Calculated with PBE in CP2K, the density, band gap and effective hole mass of 6 crystals that contain cadmium are set out below.

| crystal | structure | density (g/cm³) | band gap (eV) | hole mass (mₑ) |
|---|---|---|---|---|
| ZnCdRh4O8 | F-43m | 7.0 | 0.7 | 2.2 |
| Cd2SeSO8 | Amm2 | 4.4 | 1.9 | 1.7 |
| CaMg2CdS4 | Cm | 2.6 | 2.3 | 1.6 |
| MgZn4CdO6 | C2 | 5.2 | 0.7 | 0.4 |
| CdS | zinc blende | 4.6 | 1.0 | 0.3 |
| MgCd2Te2Se | Cm | 4.8 | 0.8 | 0.2 |

The values of density span the interval between CaMg2CdS4, with 2.6 g/cm³, and ZnCdRh4O8, with 7.0 g/cm³. Crystals with a larger band gap tend to have a lower density.

As is usual for PBE, the band gaps given here are likely to be smaller than those measured.